# Crystals that contain zirconium: formation energy, minimum direct gap and mean nearest-neighbour distance

Below, 19 crystals that contain zirconium are listed together with their formation energy, minimum direct gap and mean nearest-neighbour distance. All values were computed in the unnamed plane-wave code with PBEsol.

| crystal | formation energy (eV/atom) | minimum direct gap (eV) | mean nearest-neighbour distance (Å) |
|---|---|---|---|
| ZrSiO4 (F-43m) | -3.0253 | 5.03 | 1.6800 |
| Li4ZrCO6 (C2) | -2.2279 | 4.32 | 1.6919 |
| BaSrZrSnO6 (P4_2/m) | -2.8553 | 4.09 | 2.1929 |
| ZrO2 (Pca2_1) | -3.5067 | 3.97 | 2.0655 |
| Ba4Zr3HfO12 (P4/mmm) | -3.3920 | 3.37 | 2.2582 |
| Ba3SrZr2Hf2O12 (I4mm) | -3.3899 | 3.34 | 2.2429 |
| Zr2Hf2SnO10 (R-3m) | -3.0866 | 3.17 | 2.1851 |
| SrZrTiPbO6 (Pmm2) | -2.8680 | 2.82 | 2.0502 |
| ZrTiPb2O6 (Cm) | -2.4476 | 2.73 | 2.0108 |
| ZrTiPb2O6 (R3m) | -2.4484 | 2.73 | 2.0536 |
| Sr2ZrTiO6 (P4mm) | -3.2724 | 2.32 | 2.0934 |
| Zr2TiSiO8 (Cmm2) | -3.1092 | 2.19 | 1.8929 |
| Li2ZrWO6 (P4/m) | -2.4878 | 2.16 | 2.0163 |
| Zr2HfSnS2O6 (Fmm2) | -2.5185 | 1.99 | 2.0777 |
| ZrHfGe2O6 (Pmm2) | -2.3135 | 1.90 | 2.0446 |
| ZrHf2SiO8 (Pmm2) | -3.0386 | 1.78 | 1.9780 |
| ZrTiO4 (P4/mmm) | -3.1343 | 1.45 | 2.1168 |
| Mg2ZrHfO6 (Fm-3m) | -2.5862 | 0.80 | 2.1951 |
| CaZr2PbS6 (Pmm2) | -1.3340 | 0.77 | 2.5082 |

Among these crystals, CaZr2PbS6 has the largest mean nearest-neighbour distance (2.5082 Å) and ZrSiO4 the smallest mean nearest-neighbour distance (1.6800 Å). A comparison of the formation energy and mean nearest-neighbour distance columns reveals no consistent trend.